The table covers 7 crystals of space group Pmn2_1. Each row gives the lattice parameter a and longitudinal speed of sound as calculated with PET-OMat-S+D3(BJ) in UPET.

```
crystal,a (Å),longitudinal speed of sound (km/s)
CsRbPb2I6,4.764,2.096
MgMnTe2,4.505,3.494
CsRbPb2Cl6,4.434,2.547
In2SbP,4.389,3.976
In2AsP,4.244,4.317
Ga2AsP,3.933,5.294
Al2AsP,3.932,6.665
```

There is a tendency for the longitudinal speed of sound to be lower where the lattice parameter a is larger. An exception to this is MgMnTe2 compared with CsRbPb2Cl6. Its lattice parameter a is larger (4.505 Å against 4.434 Å), and still its longitudinal speed of sound (3.494 km/s) is higher than that of CsRbPb2Cl6 (2.547 km/s). Of these crystals, 3 contain arsenic. Their mean longitudinal speed of sound is 5.425 km/s, while the others have a mean of 3.028 km/s.